Calculated with LDA in VASP, the transverse speed of sound, shear modulus, Poisson's ratio and density of 12 crystals that contain phosphorus are collected in the table below.

```
crystal     structure  transverse speed of sound (km/s)  shear modulus (GPa)  Poisson's ratio  density (g/cm³)
In2SbP          P-4m2                              2.15                25.20             0.31             5.47
AlP         NiAs type                              4.08                51.16             0.30             3.07
Al2PN             R3m                              4.46                55.63             0.30             2.80
AlInP2          P-4m2                              3.23                39.49             0.29             3.79
Ga2In2SbP3       Cmm2                              2.66                35.49             0.28             5.03
Al6Sb2As3P       Pmm2                              3.10                36.70             0.28             3.81
Al5SbAs2P2      I-4m2                              3.41                39.96             0.28             3.44
In2BAsP2         Imm2                              3.03                47.06             0.27             5.14
Ga3InSbP3         R3m                              2.88                40.74             0.27             4.91
Ga3AsP2         I-4m2                              3.34                52.24             0.24             4.69
ScP         rock salt                              4.40                70.44             0.24             3.57
MgBe2P2         P-3m1                              4.99                62.55             0.24             2.52
```

Taken over the whole table, a lower transverse speed of sound is mostly found together with a higher density. With a density of 5.14 g/cm³, In2BAsP2 exceeds Ga2In2SbP3 (5.03 g/cm³) in this respect, yet the transverse speed of sound of In2BAsP2, 3.03 km/s, is higher than that of Ga2In2SbP3, 2.66 km/s. Of the entries, 5 contain indium, and their mean density is 4.87 g/cm³, compared with 3.41 g/cm³ for the remaining crystals.